# Crystals that contain lithium and their volume per atom, band gap and density

The table below lists the volume per atom, band gap and density of 13 crystals that contain lithium, calculated with MS2 in GPAW.

| crystal | volume per atom (Å³) | band gap (eV) | density (g/cm³) |
|---|---|---|---|
| LiGa2Ru (Heusler) | 13.456 | 0.00 | 7.63 |
| LiGa6Pd (P4/mmm) | 17.910 | 0.00 | 6.16 |
| LiMg2Au (Heusler) | 17.395 | 0.00 | 6.03 |
| BaLiBi (P-6m2) | 33.244 | 0.50 | 5.88 |
| LiGa2 (P6/mmm) | 16.519 | 0.00 | 4.91 |
| NaLi2Sb (Heusler) | 19.408 | 1.00 | 3.39 |
| NaLi2As (Heusler) | 16.176 | 1.50 | 2.87 |
| Li4SeS (P4/mmm) | 16.411 | 3.45 | 2.34 |
| Li4SO (P4/mmm) | 11.616 | 3.10 | 1.81 |
| LiCl (wurtzite) | 20.213 | 6.75 | 1.74 |
| Li3P (P6_3/mmc) | 14.438 | 1.01 | 1.49 |
| NaLiH2 (P4/mmm) | 10.981 | 4.22 | 1.21 |
| LiH (rock salt) | 7.903 | 3.52 | 0.83 |

The density ranges from 0.83 g/cm³ for LiH up to 7.63 g/cm³ for LiGa2Ru. As a rule, the higher the density, the smaller the band gap, though not without exceptions.

Li3P and Li4SeS break the rule: Li4SeS has a higher density (2.34 g/cm³ against 1.49 g/cm³) and still a larger band gap (3.45 eV against 1.01 eV). Likewise, LiCl has a higher density than LiH (1.74 g/cm³ and 0.83 g/cm³), while its band gap is larger (6.75 eV and 3.52 eV). Averaged over the 3 crystals that contain gallium, the density is 6.23 g/cm³. The remaining crystals average 2.76 g/cm³.